Table: density and volume per atom of crystals of four elements

For 8 crystals of four elements, the density and volume per atom were calculated with PET-MAD-S 1.6 using UPET. The results are tabulated below. Unlike the other columns, the mean atomic mass followed directly from the formula.

<table>
<tr><th>crystal</th><th>structure</th><th>density (g/cm³)</th><th>mean atomic mass (u)</th><th>volume per atom (Å³)</th></tr>
<tr><td>NbVBC</td><td>R3m</td><td>6.51</td><td>41.7</td><td>10.63</td></tr>
<tr><td>HfSi4GeN8</td><td>I-4</td><td>5.28</td><td>34.0</td><td>10.69</td></tr>
<tr><td>Hf2Ta4WC7</td><td>Cm</td><td>14.14</td><td>96.3</td><td>11.31</td></tr>
<tr><td>VInPb2O6</td><td>P4/mmm</td><td>8.62</td><td>67.6</td><td>13.03</td></tr>
<tr><td>AlIn2PN4</td><td>Pm</td><td>5.14</td><td>43.0</td><td>13.88</td></tr>
<tr><td>Ba3CaCl4F4</td><td>I4mm</td><td>4.18</td><td>55.8</td><td>22.19</td></tr>
<tr><td>Na2Ag2TeSe</td><td>P4mm</td><td>5.46</td><td>78.0</td><td>23.75</td></tr>
<tr><td>GeSnBi2Te5</td><td>Cm</td><td>6.72</td><td>138.6</td><td>34.25</td></tr>
</table>

- A larger volume per atom tended to go with a higher mean atomic mass in this table.
- One case ran the other way: Ba3CaCl4F4, with the larger volume per atom (22.19 Å³ against 11.31 Å³ for Hf2Ta4WC7), had a mean atomic mass of 55.8 u, lower than the 96.3 u of Hf2Ta4WC7.
- The largest volume per atom in the table was found for GeSnBi2Te5, at 34.25 Å³. The smallest volume per atom was that of NbVBC, at 10.63 Å³.